The table below lists the maximum atomic spin moment and volume per atom of 10 crystals that contain manganese, calculated with r2SCAN in GPAW 26.7.0. The mean atomic mass in the table is not a calculated result but follows directly from the chemical formula.

| crystal | max. spin moment of an atom (μB) | mean atomic mass (u) | volume per atom (Å³) |
|---|---|---|---|
| KMnF3 (cubic perovskite) | 4.506 | 30.21 | 14.836 |
| MnO (rock salt) | 4.452 | 35.47 | 11.220 |
| MnSnO3 (R-3) | 4.429 | 44.33 | 12.069 |
| Mn2Cd2Te3Se (P3m1) | 4.336 | 99.56 | 25.465 |
| Mn3PtO (P-4m2) | 4.001 | 75.18 | 13.580 |
| MnFePt6 (P4/mmm) | 3.992 | 160.16 | 14.947 |
| MnNi (CsCl type) | 3.755 | 56.82 | 12.552 |
| MnHO2 (P2_1/c) | 3.621 | 21.99 | 8.529 |
| MnZn4 (Im-3m) | 3.308 | 63.29 | 18.903 |
| MnCo2Ge (Heusler) | 3.151 | 61.36 | 11.556 |

- On the whole, the mean atomic mass tends to rise with the volume per atom.
- KMnF3 and MnCo2Ge go against this tendency. KMnF3 has the larger volume per atom (14.836 Å³ against 11.556 Å³), yet its mean atomic mass is lower (30.21 u against 61.36 u).
- In terms of volume per atom, the extremes are Mn2Cd2Te3Se (25.465 Å³) and MnHO2 (8.529 Å³).